**Table of surface energy and work function for films with (110) faces that contain carbon**

This data set lists the surface energy and work function of 7 films with (110) faces that contain carbon. All values were calculated with PBE in GPAW.

\begin{tabular}{lrrrr}
\hline
crystal & crystal structure & film & surface energy (J/m²) & work function (eV) \\
\hline
HfTiCN(110) & P4/mmm & 6.7 Å & 1.5 & 3.05 \\
HfC(110) & rock salt & 11.5 Å & 3.6 & 3.69 \\
TiTaC2(110) & P4/mmm & 11.0 Å & 1.6 & 3.68 \\
HfTaNbC3(110) & I4mm & 9.1 Å & 1.4 & 3.48 \\
ZrHfCN(110) & P4/mmm & 6.9 Å & 1.5 & 2.88 \\
Sc2BC2(110) & I4/mmm & 4.7 Å & 1.2 & 3.05 \\
Mo6C5(110) & C2/m & 8.9 Å & 1.8 & 4.03 \\
\hline
\end{tabular}

HfC(110) has the highest surface energy of all entries, at 3.6 J/m². At the other end is Sc2BC2(110), with 1.2 J/m². There is a broad tendency for a larger work function to go with a higher surface energy. The trend does not hold for HfTaNbC3(110) and HfTiCN(110). Although HfTaNbC3(110) has the larger work function of the two (3.48 eV versus 3.05 eV), its surface energy of 1.4 J/m² is lower than that of HfTiCN(110) (1.5 J/m²).